The values below are calculated, not measured. They give the band gaps of 11 crystals that contain indium, from PBE runs in ABINIT 10.8.3. The calculations do not give the mean atomic mass. We obtain it from the formula.

| crystal | structure | mean atomic mass (u) | band gap (eV) |
|---|---|---|---|
| AlInBiAs | P3m1 | 106 | 0.0 |
| InBr | CsCl type | 97 | 1.1 |
| ZnIn2Se4 | spinel | 87 | 0.0 |
| In5As2P3 | I-4m2 | 82 | 0.0 |
| AlIn3P4 | Pmm2 | 62 | 0.9 |
| GaInP2 | Pmn2_1 | 62 | 0.8 |
| AlIn3N4 | Pm | 53 | 0.3 |
| ScInN2 | I-42d | 47 | 1.8 |
| InBP2 | P3m1 | 47 | 0.0 |
| ScAlGaInN4 | Cm | 39 | 1.9 |
| InB2P3 | P3m1 | 38 | 0.0 |

We see no clear link between the band gap and the mean atomic mass in these data. The mean band gap is 1.3 eV for the 3 crystals that contain nitrogen, and 0.4 eV for the rest.